The table below lists the energy above the bulk, mean nearest-neighbour distance and layer spacing of 7 sheets that contain platinum, as calculated with SevenNet-0+D3(BJ) in SevenNet 0.13.0.

```
crystal        form  energy above the bulk (J/m²)  mean nearest-neighbour distance (Å)  layer spacing (Å)
PtS2       3 layers                           0.6                                 2.39              4.753
PtSnS4     2 layers                           0.5                                 2.43              5.097
PtO2       2 layers                           0.5                                 2.05              4.295
Zr2PtSnS8  2 layers                           0.4                                 2.47              5.486
PtSnSe2S2  2 layers                           0.4                                 2.48              5.342
PtSn2S6    2 layers                           0.4                                 2.47              5.423
Pt2Sn3S10  2 layers                           0.3                                 2.47              5.312
```

If the crystals are compared pairwise, the one with the larger layer spacing mostly also has the larger mean nearest-neighbour distance. Exceptions do occur. For Zr2PtSnS8, a layer spacing of 5.486 Å is found together with a mean nearest-neighbour distance of 2.47 Å, and for PtSnSe2S2, a layer spacing of 5.342 Å together with a mean nearest-neighbour distance of 2.48 Å. Thus Zr2PtSnS8 has the larger layer spacing, but its mean nearest-neighbour distance is smaller. At one end of the range lies Zr2PtSnS8, whose layer spacing of 5.486 Å is the largest in the table. At the other end lies PtO2, with 4.295 Å.